### Density and mean nearest-neighbour distance across a set of crystals that contain gallium

The entries of the following table give the density and mean nearest-neighbour distance of 8 crystals that contain gallium, as computed with PET-MAD-S 1.6 in UPET. Unlike the other columns, the mean atomic mass does not come from the calculations. It is fixed by the formula of each crystal.

| crystal | structure | density (g/cm³) | mean atomic mass (u) | mean nearest-neighbour distance (Å) |
|---|---|---|---|---|
| AlGaBi2 | P3m1 | 6.6 | 128.7 | 2.754 |
| GaNi2Bi | Pmc2_1 | 10.1 | 99.0 | 2.456 |
| Al3GaSb4 | R3m | 4.5 | 79.7 | 2.670 |
| GaInCdS4 | Ama2 | 4.1 | 60.7 | 2.333 |
| Ga2SbAsN2 | P3m1 | 5.8 | 60.7 | 2.141 |
| AlGaNi2 | Heusler | 7.5 | 53.5 | 2.484 |
| Ga2S3 | Imm2 | 3.6 | 47.1 | 2.252 |
| Al3Ga2BN6 | Cm | 4.4 | 26.3 | 1.793 |

- The mean nearest-neighbour distance ranges from 1.793 Å for Al3Ga2BN6 to 2.754 Å for AlGaBi2.
- In these crystals, a higher mean atomic mass generally goes along with a larger mean nearest-neighbour distance.
- A counterexample is provided by GaInCdS4, whose mean atomic mass of 60.7 u is higher than the 53.5 u of AlGaNi2, while its mean nearest-neighbour distance of 2.333 Å is smaller than that of AlGaNi2, which is 2.484 Å.